# The Debye temperature, effective hole mass, Young's modulus and mean nearest-neighbour distance of crystals that contain nitrogen

Below are calculated values for 13 crystals that contain nitrogen. The table gives the Debye temperature, effective hole mass, Young's modulus and mean nearest-neighbour distance, computed with PBEsol in the unnamed code.

| crystal | elastic Debye temperature (K) | hole mass (mₑ) | Young's modulus (GPa) | mean nearest-neighbour distance (Å) |
|---|---|---|---|---|
| BN (wurtzite) | 1903.24 | 0.69 | 873.1 | 1.5591 |
| TaNbN2 (Imm2) | 702.03 | 0.16 | 624.5 | 2.2062 |
| B2PN (Cm) | 1314.65 | 0.48 | 502.4 | 1.6821 |
| MgWN2 (P6_3/mmc) | 696.79 | 0.37 | 496.3 | 2.1240 |
| HfSi5N8 (R-3m) | 917.79 | 0.60 | 460.3 | 1.8426 |
| B6P5N (P31m) | 1131.36 | 0.38 | 405.5 | 1.7921 |
| YAl4N5 (C2/m) | 819.87 | 0.50 | 314.1 | 2.0091 |
| YScInN3 (I4mm) | 588.08 | 0.38 | 271.7 | 2.2525 |
| Ga6AsN5 (P31m) | 533.84 | 0.34 | 218.9 | 1.9912 |
| Zr2HfSi3N8 (P1) | 524.82 | 1.52 | 189.2 | 1.8062 |
| Sc5GaN6 (P-62m) | 587.52 | 0.37 | 183.9 | 2.0700 |
| Sc3Al3GaIn4BN12 (P3) | 523.42 | 0.73 | 179.1 | 1.9136 |
| CuAg2Se3C3N3 (Cm) | 184.76 | 0.51 | 24.3 | 1.5545 |

In general, a higher Young's modulus goes with a higher Debye temperature. TaNbN2 and B6P5N break the tendency. With 624.5 GPa, TaNbN2 has a higher Young's modulus than B6P5N, which has 405.5 GPa. Yet the Debye temperature of TaNbN2, 702.03 K, is lower than that of B6P5N, 1131.36 K. Likewise, MgWN2 and YAl4N5 run against the tendency. For MgWN2, the Young's modulus is 496.3 GPa and the Debye temperature is 696.79 K. For YAl4N5, the values are 314.1 GPa and 819.87 K. So MgWN2 has the higher Young's modulus but the lower Debye temperature. The 4 crystals that contain boron have a mean Debye temperature of 1218.17 K. The others have a mean of 617.28 K. The Debye temperature ranges from 184.76 K for CuAg2Se3C3N3 to 1903.24 K for BN.